Calculated density of states near the Fermi level and work function for films that contain tin

The table below lists the density of states near the Fermi level and work function of 12 films that contain tin, calculated with LDA in GPAW. The structures were not relaxed in these runs. They had been relaxed earlier with PBE.

| crystal | crystal structure | film | DOS within 0.2 eV of the Fermi level (states/eV per atom) | work function (eV) |
|---|---|---|---|---|
| Li5Sn2(0001) | R-3m | 6.6 Å | 0.438 | 2.741 |
| Ca2ZnSn(010) | Amm2 | 6.5 Å | 0.513 | 3.126 |
| In4Sn(010) | C2/m | 5.3 Å | 0.523 | 4.239 |
| SnPb2Sb3(100) | – | 9 Å, Pb at the surface | 0.404 | 4.296 |
| PtSn4(001) | Ccce | 6.5 Å | 0.521 | 4.329 |
| SnSb(100) | – | 9 Å, Sn at the surface | 0.440 | 4.481 |
| Ti3Sn(111) | Cu3Au type | 9.6 Å | 1.471 | 4.552 |
| PdSn(010) | – | 8 Å, Pd at the surface | 0.452 | 4.644 |
| CdSnSb2(11-20) | R3m | 7.1 Å | 0.562 | 4.835 |
| Ni2AuSn(110) | Heusler | 8.8 Å | 0.657 | 5.072 |
| Sn3Se2O4(100) | – | 7 Å, Se at the surface | 0.199 | 5.093 |
| CuSnP2(110) | I-42d | 5.9 Å | 0.472 | 5.141 |

The highest density of states near the Fermi level in the table belonged to Ti3Sn(111), at 1.471 states/eV per atom, and the lowest to Sn3Se2O4(100), at 0.199 states/eV per atom. Across these crystals, the work function gave no useful indication of the density of states near the Fermi level.